Listed below are the minimum direct gaps of 18 crystals that contain magnesium, as obtained from calculations at the r2SCAN level with the unnamed code. The crystal structures used in these calculations had previously been relaxed with PBEsol. The mean atomic mass requires no calculation of the kind reported here, since it is fixed by the chemical formula.

| crystal | minimum direct gap (eV) | mean atomic mass (u) |
|---|---|---|
| Mg3ZnO4 (Cmmm) | 4.223 | 25.3 |
| Mg3ZnO4 (P4/mmm) | 4.362 | 25.3 |
| MgSeO4 (Cmcm) | 3.990 | 27.9 |
| MgS (NiAs type) | 4.529 | 28.2 |
| Mg2ZrTiO6 (P4/mcc) | 3.145 | 28.4 |
| Mg4Si2GeSnN8 (P1) | 3.408 | 28.5 |
| Mg3CdO4 (Pm) | 2.303 | 31.2 |
| Mg2Zn3O5 (R3m) | 1.772 | 32.5 |
| MgZn3O4 (Cm) | 1.815 | 35.6 |
| Mg4CdS5 (R3m) | 2.905 | 37.0 |
| MgZnS2 (P-4m2) | 3.273 | 38.5 |
| MgGaInO4 (R3m) | 2.859 | 39.0 |
| MgScGaSnN4 (Pm) | 1.684 | 39.2 |
| Mg2Zn3S5 (R3m) | 2.992 | 40.5 |
| MgCdGeSnO6 (R3) | 2.299 | 42.4 |
| Mg5Zn3Se8 (R3m) | 1.007 | 59.3 |
| MgZnTe2 (P-4m2) | 2.157 | 86.2 |
| Mg2Zn3Te5 (R3m) | 1.987 | 88.3 |

An inverse relation between minimum direct gap and mean atomic mass is apparent. Crystals whose minimum direct gap is larger generally have a lower mean atomic mass, though not in every case. Mg2Zn3S5 and Mg2Zn3O5 go against this tendency. Mg2Zn3S5 has the larger minimum direct gap of the two (2.992 eV against 1.772 eV). Yet its mean atomic mass is higher: 40.5 u against 32.5 u. A further exception concerns MgZnS2 and Mg3CdO4: MgZnS2 has the larger minimum direct gap (3.273 eV against 2.303 eV), yet its mean atomic mass is higher than that of Mg3CdO4 (38.5 u against 31.2 u). The largest minimum direct gap in the table belongs to MgS, with 4.529 eV. At the other end of the range lies Mg5Zn3Se8, with 1.007 eV.

It should be kept in mind that such calculations do not show whether every one of these crystals can be synthesised. Some are known only on paper.